The table below lists the maximum gap near the Fermi level and defect formation energy of 10 point defects in crystals that contain lead, all calculated with rev-vdW-DF2 in Quantum ESPRESSO 7.5.

\begin{tabular}{lrrrr}
\hline
crystal & crystal structure & defect & max. gap near the Fermi level (eV) & defect formation energy (eV) \\
\hline
PbBi2Te4 & R-3m & Cu interstitial, cell of 29 atoms & 0.5 & 1.013 \\
Pb2SeS & P4/nmm & Cu interstitial, cell of 33 atoms & 0.3 & 1.248 \\
CdPbSeS & R3m & Se vacancy, cell of 27 atoms & 0.5 & 2.171 \\
SnPbO2 & P4mm & Sn-on-Pb antisite, cell of 32 atoms & 0.7 & -0.412 \\
SnPb4Te2S3 & R3m & Pb vacancy (site 1 of 4), cell of 29 atoms & 0.4 & 1.756 \\
SnPb2O3 & P2\_1/m & Li interstitial, cell of 25 atoms & 0.4 & 0.042 \\
CdPbBr4 & P2/m & Cd-on-Pb antisite, cell of 24 atoms & 2.5 & 0.137 \\
PbBr2 & P6\_3mc & Pb vacancy, cell of 23 atoms & 2.1 & 0.756 \\
CdPbSe2 & P3m1 & Se vacancy (site 2 of 4), cell of 31 atoms & 0.5 & 2.277 \\
MgPbO2 & P4mm & Mg vacancy (site 1 of 3), cell of 23 atoms & 1.4 & 6.995 \\
\hline
\end{tabular}

Setting the maximum gap near the Fermi level against the defect formation energy, we find no consistent pattern in these crystals. The 3 crystals that contain sulfur have a mean maximum gap near the Fermi level of 0.4 eV, while the others average 1.2 eV.

All defects are taken as neutral, with energies referred to atoms exchanged with the pure elements.